### Films that contain nickel: work function, surface energy, density of states near the Fermi level and maximum atomic spin moment

This table gives calculated work function, surface energy, density of states near the Fermi level and maximum atomic spin moment of 14 films that contain nickel. The calculations were done with PBE in GPAW.

| crystal | crystal structure | film | work function (eV) | surface energy (J/m²) | DOS within 0.2 eV of the Fermi level (states/eV per atom) | max. spin moment of an atom (μB) |
|---|---|---|---|---|---|---|
| Ni3Pd2(001) | Immm | 20.3 Å | 4.631 | 1.539 | 1.7 | 0.84 |
| Ni4Pt3(100) | C2/m | 10.7 Å | 5.181 | 2.032 | 1.6 | 0.89 |
| CoNiRu(11-20) | P3m1 | 6.5 Å | 4.490 | 2.352 | 1.5 | 1.83 |
| Ni2H(11-20) | R-3m | 5.1 Å | 4.596 | 1.997 | 1.5 | 0.47 |
| CoNiPt2(110) | Pmmm | 6.5 Å | 5.206 | 1.697 | 1.4 | 2.06 |
| FeNiPt2(110) | P4/mmm | 7.7 Å | 5.045 | 2.062 | 1.3 | 3.12 |
| Co2NiIr(100) | P2_1/m | 10.3 Å | 4.687 | 2.542 | 1.3 | 1.99 |
| FeNi2Pt(110) | Pmmm | 4.2 Å | 5.099 | 1.709 | 1.0 | 3.02 |
| Fe2Ni(001) | I4/mmm | 5.5 Å | 4.677 | 2.493 | 1.0 | 2.81 |
| KNi2S2(101) | I4/mmm | 11.0 Å | 4.215 | 0.314 | 1.0 | 0.60 |
| MnNi2Sn(110) | Heusler | 4.3 Å | 4.340 | 1.240 | 0.8 | 3.68 |
| MnGaNi2(100) | I4/mmm | 5.7 Å | 4.392 | 1.775 | 0.7 | 3.80 |
| MnAlNiPd(110) | P4mm | 6.3 Å | 4.558 | 1.403 | 0.5 | 3.82 |
| MnNiAs(110) | half-Heusler | 6.0 Å | 4.450 | 1.297 | 0.5 | 3.72 |

Maximum atomic spin moment and density of states near the Fermi level mostly change in opposite directions, with larger maximum atomic spin moments going along with lower densities of states near the Fermi level. CoNiPt2(110) and KNi2S2(101) go against this. CoNiPt2(110) has the larger maximum atomic spin moment (2.06 μB against 0.60 μB), yet its density of states near the Fermi level, 1.4 states/eV per atom, is higher than that of KNi2S2(101), 1.0 states/eV per atom. The mean maximum atomic spin moment is 3.75 μB among the 4 crystals that contain manganese and 1.76 μB among the others.